### Substitution energy and maximum atomic spin moment in a set of aluminium-doped crystals

The following table holds calculated values. It gives the substitution energy and maximum atomic spin moment for 10 aluminium-doped crystals. The calculations used PBEsol in VASP 6.6.1.

```
crystal      crystal structure                      defect  substitution energy (eV)  max. spin moment of an atom (μB)
Li4GeO4                   Cmcm  Al-doped, cell of 36 atoms                      -0.3                             0.190
WSnO4                    P2_13  Al-doped, cell of 24 atoms                      -0.5                             0.208
SiGeO4                  C222_1  Al-doped, cell of 24 atoms                      -1.0                             0.141
MnBe2Co                Heusler  Al-doped, cell of 32 atoms                       0.7                             2.635
SiO2                      P2_1  Al-doped, cell of 36 atoms                       2.6                             0.141
MnB2                    P6/mmm  Al-doped, cell of 24 atoms                       3.5                             2.183
Co                         fcc  Al-doped, cell of 27 atoms                      -1.0                             1.637
Zn3CoO4                     Pm  Al-doped, cell of 32 atoms                      -2.8                             2.360
Cs2Mg2I3Br3              P-6m2  Al-doped, cell of 30 atoms                       2.5                             0.235
SiGeN2O                   P2_1  Al-doped, cell of 30 atoms                       1.9                             0.142
```

Knowing the substitution energy of a crystal here says little about its maximum atomic spin moment. Consider the 3 crystals that contain cobalt. Their maximum atomic spin moment has a mean of 2.211 μB. The other crystals have a mean maximum atomic spin moment of 0.463 μB.

The defect energies are for neutral defects. The atoms involved are exchanged with the pure elements.